For 9 crystals that contain tungsten, we calculated the density of states near the Fermi level and Fermi velocity with PBE, using SIESTA, and collect the results here. The structures had been relaxed beforehand with PBEsol. Unlike the other columns, the mean atomic mass follows directly from the formula.

| crystal | structure | DOS within 0.2 eV of the Fermi level (states/eV per atom) | mean atomic mass (u) | mean Fermi velocity (×10⁵ m/s) |
|---|---|---|---|---|
| WN | WC type | 0.497 | 98.9 | 7.22 |
| TiW | P2_1/m | 1.173 | 115.9 | 3.37 |
| AlWN2 | P3m1 | 0.667 | 59.7 | 2.43 |
| Co2W | I4/mmm | 1.242 | 100.6 | 2.87 |
| HfWN2 | P3m1 | 0.252 | 97.6 | 2.30 |
| AlIr2W | P4/mmm | 0.237 | 148.8 | 8.00 |
| WMoSi | P3m1 | 0.772 | 102.6 | 3.29 |
| TaW2 | CdI2 type | 0.430 | 182.9 | 7.80 |
| Nb2W | Fmmm | 0.892 | 123.2 | 5.78 |

On the whole, entries whose mean atomic mass is higher also show a higher Fermi velocity. Compare TiW and WN: TiW has the higher mean atomic mass, 115.9 u against 98.9 u, yet its Fermi velocity of 3.37 ×10⁵ m/s is lower than the 7.22 ×10⁵ m/s found for WN.